## Density, formation energy and volume per atom for a set of crystals that contain magnesium

I run PET-OMAD-S calculations in UPET for 9 crystals that contain magnesium, and the table shows the resulting density, formation energy and volume per atom. The column with the mean atomic mass needs no calculation beyond the formula.

| crystal | density (g/cm³) | mean atomic mass (u) | formation energy (eV/atom) | volume per atom (Å³) |
|---|---|---|---|---|
| MgZn (CsCl type) | 4.3 | 44.8 | −0.076 | 17.215 |
| Mg4PCl5 (P-62m) | 2.1 | 30.5 | −1.482 | 24.142 |
| MgHgSe2 (P6_3mc) | 5.8 | 95.7 | −0.696 | 27.457 |
| Ca5Mg3C16 (Fmmm) | 2.1 | 19.4 | 0.268 | 15.306 |
| LaMg3 (Fm-3m) | 3.4 | 53.0 | −0.076 | 26.011 |
| MgCd4Se4S (Imm2) | 5.1 | 82.2 | −0.718 | 26.971 |
| MgZrAl4N6 (Cm) | 3.7 | 25.6 | −1.408 | 11.496 |
| Li4Mg4BiAs3 (P-43m) | 3.7 | 46.6 | −0.644 | 20.884 |
| Mg2Zn3TeS4 (R3m) | 3.7 | 50.1 | −0.872 | 22.212 |

The volume per atom and the mean atomic mass mostly go together. A larger volume per atom usually comes with a higher mean atomic mass. Mg4PCl5 and Li4Mg4BiAs3 go against this: Mg4PCl5 has the larger volume per atom (24.142 Å³ against 20.884 Å³), yet its mean atomic mass is lower, 30.5 u against 46.6 u. Of all the crystals here, MgHgSe2 comes out with the largest volume per atom (27.457 Å³), while MgZrAl4N6 has the smallest (11.496 Å³).

Calculations of this kind cannot show that all of these crystals can be made. Some of them exist only on paper.